### Calculated defect formation energy, density of states near the Fermi level and maximum shift of a host atom for point defects in crystals that contain hafnium

I ran PBE calculations in Quantum ESPRESSO on 10 point defects in crystals that contain hafnium, and the table below collects their defect formation energy, density of states near the Fermi level and maximum shift of a host atom.

| crystal | crystal structure | defect | defect formation energy (eV) | DOS within 0.4 eV of the Fermi level (states/eV per atom) | max. shift of a host atom (Å) |
|---|---|---|---|---|---|
| ZrHfC2 | R-3m | Hf-on-Zr antisite, cell of 28 atoms | −0.12 | 0.2 | 0.01 |
| Hf4TiCN4 | R3m | C interstitial, cell of 31 atoms | 3.73 | 0.3 | 1.29 |
| HfN | rock salt | Hf vacancy, cell of 31 atoms | −1.67 | 0.3 | 0.06 |
| Zr2HfCN2 | P3m1 | Hf-on-Zr antisite (next to 6 N), cell of 24 atoms | −0.01 | 0.3 | 0.03 |
| HfTi3N4 | R-3m | Ti vacancy (site 2 of 2), cell of 31 atoms | 2.97 | 0.3 | 0.10 |
| ZrHfW4 | F-43m | W-on-Zr antisite, cell of 24 atoms | 1.60 | 0.5 | 0.02 |
| HfVO4 | Cmmm | O vacancy (next to 2 Hf and 1 V), cell of 23 atoms | 4.91 | 0.5 | 0.29 |
| HfWO4 | P4/mmm | Cu interstitial, cell of 25 atoms | 4.84 | 0.5 | 0.16 |
| HfTiN | Cmmm | N vacancy (next to 2 Hf and 4 Ti), cell of 23 atoms | 3.97 | 0.6 | 0.10 |
| HfIrRu2O8 | Pmmm | O vacancy (next to 2 Hf and 1 Ir), cell of 23 atoms | 4.12 | 0.6 | 0.30 |

As a rule, the maximum shift of a host atom is larger where the defect formation energy is higher, with some exceptions. I note an exception in the Cu interstitial in HfWO4 and the C interstitial in Hf4TiCN4. The defect formation energy is 4.84 eV for the Cu interstitial in HfWO4 and 3.73 eV for the C interstitial in Hf4TiCN4, and the maximum shift of a host atom is 0.16 Å and 1.29 Å, so the maximum shift of a host atom of the Cu interstitial in HfWO4 is smaller. I find another exception in the W-on-Zr antisite in ZrHfW4 and the Hf vacancy in HfN: the W-on-Zr antisite in ZrHfW4 has the higher defect formation energy of the two (1.60 eV versus −1.67 eV) and still shows a smaller maximum shift of a host atom (0.02 Å versus 0.06 Å). For the 3 entries that contain titanium, the mean maximum shift of a host atom comes to 0.50 Å. For the others it is 0.12 Å. I find the largest maximum shift of a host atom for the C interstitial in Hf4TiCN4 (1.29 Å) and the smallest for the Hf-on-Zr antisite in ZrHfC2 (0.01 Å).

The defects carry no charge, and atoms are exchanged with the pure elements in the energies given.